### Density, formation energy and mean nearest-neighbour distance of crystals of space group R3

This table lists the density, formation energy and mean nearest-neighbour distance of 11 crystals of space group R3, which I calculated with PBEsol in GPAW. Note on the mean atomic mass: it is derived from the formula, not from the calculations.

```
crystal     mean atomic mass (u)  density (g/cm³)  formation energy (eV/atom)  mean nearest-neighbour distance (Å)
Mg2SiSnO6                   29.1            4.821                       -2.45                                 1.89
Al2FeBiO6                   41.5            6.715                       -2.05                                 1.95
LaFeSb2O6                   53.4            5.960                       -1.71                                 2.05
CaZn5O6                     38.6            5.135                       -1.69                                 1.98
Zn5CdO6                     44.6            5.967                       -1.38                                 1.98
Zr3Hf3C2N2                  86.1           10.006                       -1.14                                 2.25
MnCdAg2Cl6                  59.6            4.437                       -0.81                                 2.53
Li2WSnSe6                   79.0            5.447                       -0.50                                 2.52
Ti3V3GaGe                   54.8            6.330                       -0.31                                 2.49
Li2WGeTe6                  103.6            6.697                       -0.17                                 2.72
Ag2WGeSe6                   94.6            7.120                       -0.13                                 2.48
```

In this table Li2WGeTe6 reaches the largest mean nearest-neighbour distance, 2.72 Å, while Mg2SiSnO6 has the smallest mean nearest-neighbour distance, 1.89 Å. Most crystals with a higher formation energy also come out with a larger mean nearest-neighbour distance. Compare Ag2WGeSe6 with MnCdAg2Cl6. With -0.13 eV/atom against -0.81 eV/atom, Ag2WGeSe6 has a higher formation energy, yet its mean nearest-neighbour distance of 2.48 Å is smaller than the 2.53 Å of MnCdAg2Cl6.